A table of Poisson's ratio, longitudinal speed of sound and elastic constant C44 for crystals of four elements

Collected here are the Poisson's ratio, longitudinal speed of sound and elastic constant C44 of 8 crystals of four elements, as obtained from SevenNet-0 calculations in SevenNet. The mean atomic mass follows from the chemical formula alone and is not a result of the calculations.

```
crystal,Poisson's ratio,longitudinal speed of sound (km/s),C44 (GPa),mean atomic mass (u)
ZrTiMoN3 (I4mm),0.3687,6.8,31,46.18
LiGaSn2O6 (R3),0.3204,5.8,43,41.01
AlGaInP3 (P3m1),0.3189,5.4,26,50.74
Ta3Cr2WC6 (P3),0.4278,5.0,54,75.23
Al2CoPtRu2 (P4mm),0.3985,4.9,69,85.02
ZnAlGaSe4 (I-4),0.2687,3.8,28,68.28
Ba6SnPbO2 (Fm-3m),0.3333,3.3,17,118.19
AlInBiSb (R3m),0.3541,3.0,10,118.14
```

Where the mean atomic mass is higher, the longitudinal speed of sound is mostly lower. Against this trend, ZrTiMoN3 has a higher mean atomic mass than LiGaSn2O6 (46.18 u and 41.01 u), but a longitudinal speed of sound that is higher, 6.8 km/s as opposed to 5.8 km/s. ZrTiMoN3 has the highest longitudinal speed of sound in the table, 6.8 km/s, and AlInBiSb the lowest longitudinal speed of sound, 3.0 km/s.

These calculations leave open whether each crystal can be made. Several may exist only on paper.